The table below lists the minimum direct gaps of 10 crystals of three elements, calculated with HSE06@PBE in GPAW. Structural relaxation was done separately, with PBE, prior to the calculations reported here. No calculation lies behind the mean atomic mass, which is determined by the composition given in the formula.

```
crystal           minimum direct gap (eV)  mean atomic mass (u)
ZnCdTe2 (Pmc2_1)                    1.525                108.25
BaSrO2 (R-3m)                       4.201                 64.24
Rb2HfCl6 (Fm-3m)                    5.729                 62.46
Ga8SbP7 (Cm)                        0.947                 56.02
BaZrO3 (I4/mcm)                     4.980                 55.31
KAuO5 (Ibam)                        3.042                 45.15
Mg3Zn5S8 (Pm)                       3.500                 41.02
Al2AsP (Pm)                         2.089                 39.96
Al8As3P5 (Pm)                       2.455                 37.22
KLiS2 (P3m1)                        2.200                 27.54
```

Of the crystals in the table, Rb2HfCl6 has the largest minimum direct gap, at 5.729 eV, and Ga8SbP7 has the smallest, at 0.947 eV. The minimum direct gap and the mean atomic mass show no clear relation in this table. A mean minimum direct gap of 1.830 eV is found for the 3 crystals that contain phosphorus, compared with 3.597 eV for all other entries.